This table collects the longitudinal speed of sound, density and formation energy of 16 crystals that contain scandium. The values come from PET-OMAD-S calculations carried out in UPET 0.3.1. Whether each of these crystals can be synthesised is not established by such calculations. Some of them exist only on paper.

| crystal | longitudinal speed of sound (km/s) | density (g/cm³) | formation energy (eV/atom) |
|---|---|---|---|
| Sc4AlN5 (I4/m) | 9.85 | 4.33 | -1.882 |
| YSc2AlN4 (Pmmm) | 8.84 | 4.81 | -1.733 |
| YSc2AlN4 (P4/mmm) | 8.90 | 4.74 | -1.713 |
| Sc4GaN5 (C2/m) | 8.81 | 4.91 | -1.687 |
| Y6ScGaN8 (C2/m) | 7.12 | 5.93 | -1.633 |
| Y2Sc4AlGaN8 (Fmmm) | 8.32 | 5.14 | -1.610 |
| Y2Sc4AlGaN8 (Cmmm) | 8.36 | 5.10 | -1.572 |
| Sc5In2N7 (Immm) | 7.95 | 5.67 | -1.415 |
| Sc2GaN3 (I4/mmm) | 8.76 | 5.24 | -1.409 |
| Sc2Al3In3N8 (Cmm2) | 6.88 | 4.95 | -0.931 |
| ScAl2In2N5 (I-4m2) | 6.94 | 5.06 | -0.873 |
| ScInN2 (R3m) | 6.11 | 5.26 | -0.867 |
| Sc3CuAu2Si3 (Amm2) | 5.24 | 7.65 | -0.808 |
| ScGa5N6 (Cm) | 7.03 | 5.59 | -0.773 |
| Sc3RhRu2 (P-3m1) | 5.36 | 7.65 | -0.699 |
| ScBe5 (P6/mmm) | 9.75 | 2.43 | -0.202 |

Sc4AlN5 shows the highest longitudinal speed of sound of the set, 9.85 km/s, and Sc3CuAu2Si3 the lowest, 5.24 km/s. Where the density is higher, the longitudinal speed of sound is mostly lower. An exception is Sc5In2N7. With a higher density than Sc2Al3In3N8 (5.67 g/cm³ and 4.95 g/cm³), it has the higher longitudinal speed of sound (7.95 km/s and 6.88 km/s). With almost equal densities, 5.24 g/cm³ for Sc2GaN3 and 5.26 g/cm³ for ScInN2, the two crystals still differ markedly in longitudinal speed of sound: 8.76 km/s against 6.11 km/s.